I computed minimum direct gap, elastic constant C12, density and shear modulus for 10 crystals that contain indium with r2SCAN+rVV10, using the unnamed plane-wave code. The results are in the table.

\begin{tabular}{lrrrrr}
\hline
crystal & structure & minimum direct gap (eV) & C12 (GPa) & density (g/cm³) & shear modulus (GPa) \\
\hline
InBO3 & R-3c & 4.08 & 148.5 & 5.542 & 78.17 \\
In2O3 & R-3 & 1.82 & 133.5 & 6.924 & 65.51 \\
YIn2N3 & P-3m1 & 1.42 & 113.5 & 7.579 & 100.26 \\
GaInP2 & P3m1 & 1.06 & 51.3 & 4.500 & 41.99 \\
In2AsP & P3m1 & 0.49 & 48.2 & 5.204 & 30.57 \\
In3As2P & P3m1 & 0.37 & 43.6 & 5.343 & 30.34 \\
GaInS2 & P6\_3mc & 1.48 & 29.9 & 4.319 & 19.64 \\
GaInSe2 & P6\_3mc & 0.92 & 24.9 & 5.271 & 17.14 \\
In4Se3S & P3m1 & 0.92 & 24.7 & 5.255 & 15.54 \\
Ga3InTeSe3 & P3m1 & 0.85 & 24.0 & 5.252 & 17.74 \\
\hline
\end{tabular}

The elastic constant C12 ranges from 24.0 GPa for Ga3InTeSe3 to 148.5 GPa for InBO3. A higher shear modulus tends to go with a higher elastic constant C12, though not in every case.

One exception: YIn2N3 has a higher shear modulus than InBO3, 100.26 GPa against 78.17 GPa, but its elastic constant C12 is lower, 113.5 GPa against 148.5 GPa. I split the table: 3 crystals contain selenium, with a mean elastic constant C12 of 24.5 GPa. The rest have a mean of 81.2 GPa.